# Crystals that contain zirconium: computed elastic constant C12 and elastic constant C13

Collected here are the elastic constant C12 and elastic constant C13 of 10 crystals that contain zirconium, as obtained from PET-OMat-S calculations in UPET. No calculation is needed for the mean atomic mass, which is given by the formula.

```json
[
  {"crystal": "Sr2ZrVO6 (P4/mmm)", "mean atomic mass (u)": 41.3, "C12 (GPa)": 79.90, "C13 (GPa)": 77.4},
  {"crystal": "Zr6AlSiC4 (P-6m2)", "mean atomic mass (u)": 54.2, "C12 (GPa)": 84.60, "C13 (GPa)": 81.1},
  {"crystal": "Zr2TaSi2 (P4/mbm)", "mean atomic mass (u)": 83.9, "C12 (GPa)": 93.29, "C13 (GPa)": 98.1},
  {"crystal": "ZrHf2B2C (P3m1)", "mean atomic mass (u)": 80.3, "C12 (GPa)": 116.53, "C13 (GPa)": 134.9},
  {"crystal": "Zr2Ta3 (R-3m)", "mean atomic mass (u)": 145.1, "C12 (GPa)": 123.13, "C13 (GPa)": 112.9},
  {"crystal": "Zr10Al7 (P-31m)", "mean atomic mass (u)": 64.8, "C12 (GPa)": 140.38, "C13 (GPa)": 60.0},
  {"crystal": "ZrWSiN (R3m)", "mean atomic mass (u)": 79.3, "C12 (GPa)": 145.49, "C13 (GPa)": 170.5},
  {"crystal": "ZrNb3C2N2 (P3m1)", "mean atomic mass (u)": 52.7, "C12 (GPa)": 150.71, "C13 (GPa)": 164.6},
  {"crystal": "ZrMn2Ru4Mo (R-3m)", "mean atomic mass (u)": 87.7, "C12 (GPa)": 159.69, "C13 (GPa)": 141.7},
  {"crystal": "ZrTa6C7 (R-3m)", "mean atomic mass (u)": 90.1, "C12 (GPa)": 164.92, "C13 (GPa)": 196.2}
]
```

Where the elastic constant C13 is higher, the elastic constant C12 is mostly higher too. Against this trend, Zr2TaSi2 has a higher elastic constant C13 than Zr10Al7 (98.1 GPa and 60.0 GPa), but an elastic constant C12 that is lower, 93.29 GPa as opposed to 140.38 GPa. Further, the elastic constant C12 of ZrWSiN (145.49 GPa) is lower than that of ZrMn2Ru4Mo (159.69 GPa), even though ZrWSiN has the higher elastic constant C13 of the two, with 170.5 GPa against 141.7 GPa.